The table below lists the densities of states near the Fermi level I have calculated so far for 8 crystals of space group P3m1 that contain sulfur, using PBEsol in VASP 6.6.1. All structures were relaxed beforehand with PBE, and I kept them fixed for the calculations reported here. The column of mean atomic mass is derived from the formula of each crystal rather than calculated.

```
crystal       DOS within 0.2 eV of the Fermi level (states/eV per atom)  mean atomic mass (u)
K2Pb2CS                                                            0.82                    89
Co2Pd2Te2SeS                                                       0.80                    87
K2Sn2CS                                                            0.76                    60
K2Ge2CS                                                            0.72                    45
Ni2Pd2Te2SeS                                                       0.59                    87
Pd2Pt2Te2SeS                                                       0.51                   121
ZnCuSeS                                                            0.48                    60
MnHgS2                                                             0.04                    80
```

In this table, the mean atomic mass and the density of states near the Fermi level show no clear connection.